### Crystals that contain nitrogen: density and Debye temperature

The table lists the density and Debye temperature of 7 crystals that contain nitrogen. All values were calculated with HSE06 in the unnamed plane-wave code.

| crystal | density (g/cm³) | elastic Debye temperature (K) |
|---|---|---|
| Ta6CN2 (P-31m) | 15.55 | 431.6 |
| TaNbN (P4/nmm) | 12.30 | 443.3 |
| ZrHf3N4 (P4/mmm) | 12.18 | 532.6 |
| WMoN2 (P3m1) | 11.07 | 412.4 |
| VMo2N3 (R32) | 8.43 | 824.8 |
| Nb4CN3 (Fmm2) | 8.18 | 771.8 |
| VN (WC type) | 6.52 | 1103.8 |

Of all crystals listed, Ta6CN2 has the highest density (15.55 g/cm³). VN has the lowest density (6.52 g/cm³). The density generally decreases with increasing Debye temperature. This holds for most, though not necessarily all, of the crystals. An example against the trend is TaNbN. Its Debye temperature of 443.3 K exceeds the 412.4 K of WMoN2. Its density of 12.30 g/cm³ is nonetheless higher than that of WMoN2, which is 11.07 g/cm³.